### Electron affinity and ionisation energy of sheets that contain oxygen

This table holds 8 sheets that contain oxygen. For each one it gives the electron affinity and ionisation energy, as calculated with PBE in VASP 6.6.1.

```
crystal	electron affinity (eV)	ionisation energy (eV)
V2O5	6.7	8.808
PbO2	6.8	8.096
MnPO3	5.3	6.728
Hg2WO4	3.8	6.311
GaHO2	3.2	5.858
Hg6Si2O7	3.6	5.582
LaBiSeSO	4.3	5.229
MgZnO2	3.5	4.783
```

PbO2 has the largest electron affinity in the table, 6.8 eV. GaHO2 has the smallest, 3.2 eV. The ionisation energy and the electron affinity tend to rise together. A higher ionisation energy usually comes with a larger electron affinity. Among the departures from this tendency is GaHO2. Its ionisation energy of 5.858 eV exceeds the 5.229 eV of LaBiSeSO, whereas its electron affinity (3.2 eV) is smaller than the 4.3 eV found for LaBiSeSO.